# Effective hole mass, band gap and mean nearest-neighbour distance across a set of crystals of space group Cm

What follows is a table of 15 crystals of space group Cm together with their effective hole mass, band gap and mean nearest-neighbour distance. The values are not measured but calculated, using r2SCAN as implemented in VASP. Unlike the other columns, the mean atomic mass requires no calculation of this kind, since it is fixed by the formula alone.

| crystal | hole mass (mₑ) | band gap (eV) | mean nearest-neighbour distance (Å) | mean atomic mass (u) |
|---|---|---|---|---|
| Al2Ga2SiO8 | 3.73 | 4.135 | 1.793 | 26.9 |
| NbVMoO8 | 2.08 | 1.304 | 1.779 | 33.4 |
| MgTiO3 | 1.65 | 2.962 | 1.936 | 24.0 |
| MgZrS3 | 1.31 | 0.741 | 2.481 | 42.3 |
| Y2AlGa3N6 | 1.26 | 2.067 | 1.977 | 41.5 |
| MgSi2SnN4 | 0.96 | 1.230 | 1.831 | 31.9 |
| Mg5TeSe3S | 0.71 | 2.176 | 2.641 | 51.8 |
| Si4PbC5 | 0.61 | 1.167 | 1.912 | 38.0 |
| Al2B3P2N3 | 0.43 | 1.097 | 1.714 | 19.0 |
| SiGe4SnC6 | 0.39 | 1.543 | 1.956 | 42.4 |
| Zn3Cd2SeS4 | 0.38 | 1.862 | 2.388 | 62.8 |
| B3AsP2 | 0.32 | 1.252 | 1.973 | 28.2 |
| B6P5N | 0.30 | 1.446 | 1.801 | 19.5 |
| Si14GeSn | 0.22 | 0.475 | 2.364 | 36.5 |
| Ge3Sb2Te3S3 | 0.16 | 0.437 | 2.557 | 85.5 |

The largest mean nearest-neighbour distance in the table belongs to Mg5TeSe3S and the smallest to Al2B3P2N3, the two values being 2.641 Å and 1.714 Å. Comparing the mean nearest-neighbour distance with the mean atomic mass, one finds that the two mostly rise together, a larger mean nearest-neighbour distance going with a higher mean atomic mass in most of the table. The tendency does not hold everywhere. Compared with NbVMoO8, MgTiO3 has the larger mean nearest-neighbour distance (1.936 Å against 1.779 Å) but a mean atomic mass that is lower, 24.0 u against 33.4 u. Another departure occurs between B3AsP2 and Si4PbC5. Here B3AsP2 combines the larger mean nearest-neighbour distance, 1.973 Å as against 1.912 Å, with a mean atomic mass of 28.2 u that is lower than that of Si4PbC5 (38.0 u).